Table 1 lists the band gap and longitudinal speed of sound of 6 crystals that contain potassium, calculated at the PBE level with GPAW 26.7.0.

```json
[
  {"crystal": "KLaHf2O6", "structure": "P4/mmm", "band gap (eV)": 3.39, "longitudinal speed of sound (km/s)": 6.2},
  {"crystal": "KMnF3", "structure": "cubic perovskite", "band gap (eV)": 2.37, "longitudinal speed of sound (km/s)": 5.5},
  {"crystal": "K2Se", "structure": "antifluorite", "band gap (eV)": 2.12, "longitudinal speed of sound (km/s)": 3.5},
  {"crystal": "RbKTe", "structure": "half-Heusler", "band gap (eV)": 2.01, "longitudinal speed of sound (km/s)": 2.7},
  {"crystal": "K2Sn2SbAs", "structure": "P3m1", "band gap (eV)": 0.25, "longitudinal speed of sound (km/s)": 3.2},
  {"crystal": "KInSn", "structure": "half-Heusler", "band gap (eV)": 0.00, "longitudinal speed of sound (km/s)": 2.9}
]
```

KLaHf2O6 shows the largest band gap in the set, 3.39 eV, and KInSn the smallest, 0.00 eV. A larger band gap is, for most entries, accompanied by a higher longitudinal speed of sound. For RbKTe and K2Sn2SbAs, the trend does not hold: the band gap is 2.01 eV for RbKTe and 0.25 eV for K2Sn2SbAs, whereas the longitudinal speed of sound is 2.7 km/s and 3.2 km/s, respectively, so the longitudinal speed of sound of RbKTe is lower.